# Calculated work function and density of states near the Fermi level of films that contain tungsten

Calculations with WC in PySCF 2.15.1 gave the work function and density of states near the Fermi level listed here for 7 films that contain tungsten. All calculations use crystal structures relaxed previously with PBEsol.

| crystal | crystal structure | film | work function (eV) | DOS within 0.2 eV of the Fermi level (states/eV per atom) |
|---|---|---|---|---|
| Al3W2B10(11-20) | – | 8 Å, W at the surface | 5.329 | 0.238 |
| W3BiP2(100) | – | 8 Å, Bi at the surface | 4.501 | 0.518 |
| WP(100) | – | 8 Å, P at the surface | 5.241 | 0.535 |
| WMoSi2Ge2(100) | C2/m | 12.0 Å | 4.477 | 0.554 |
| W3Mo(010) | Cmmm | 8.9 Å | 5.001 | 0.688 |
| W2Mo(001) | I4/mmm | 14.2 Å | 4.182 | 0.824 |
| WMo(100) | Cmmm | 9.4 Å | 4.098 | 0.970 |

At 0.970 states/eV per atom, the density of states near the Fermi level of WMo(100) is the highest in the table. The lowest is that of Al3W2B10(11-20), at 0.238 states/eV per atom. The density of states near the Fermi level and the work function tend to move in opposite directions: a higher density of states near the Fermi level usually goes with a smaller work function. The tendency does not hold for WP(100) and W3BiP2(100). Although the density of states near the Fermi level of WP(100), 0.535 states/eV per atom, is higher than that of W3BiP2(100), 0.518 states/eV per atom, its work function of 5.241 eV is larger than the 4.501 eV of W3BiP2(100). The 4 crystals that contain molybdenum have a mean density of states near the Fermi level of 0.759 states/eV per atom, the others one of 0.430 states/eV per atom.